### Data on crystals of space group P4/mmm: net spin moment per atom and degree of spin polarisation near the Fermi level

Each of the 16 crystals of space group P4/mmm below appears with its net spin moment per atom and degree of spin polarisation near the Fermi level, computed with PBEsol in VASP. The crystal structures were relaxed with PBE before these calculations.

| crystal | net moment per atom (μB) | degree of spin polarisation (%) |
|---|---|---|
| CoAu | 0.9 | 75 |
| K2FeCuBr6 | 0.4 | 52 |
| FePbO2 | 0.8 | 72 |
| MnAl2Cu | 0.6 | 2 |
| K2FeCuCl6 | 0.4 | 52 |
| BaHfFe2O6 | 0.5 | 65 |
| Fe2Ni5Pt3 | 0.9 | 30 |
| Sr2NbFeO6 | 0.4 | 42 |
| Mn2HgPb | 2.0 | 59 |
| Fe2Co3Ni5 | 1.4 | 78 |
| Fe3Co2Pd | 2.0 | 58 |
| YTiAl2O6 | 0.1 | 100 |
| RuSnPb2O6 | 0.1 | 5 |
| KLaCr2O6 | 0.4 | 99 |
| La2TiFeO6 | 0.3 | 39 |
| K2FeCuH6 | 0.2 | 79 |

Split by whether they contain cobalt, the crystals give mean values of net spin moment per atom of 1.4 μB for the 3 that do and 0.5 μB for those that do not. In this set of crystals, the degree of spin polarisation near the Fermi level does not follow the net spin moment per atom in any clear way.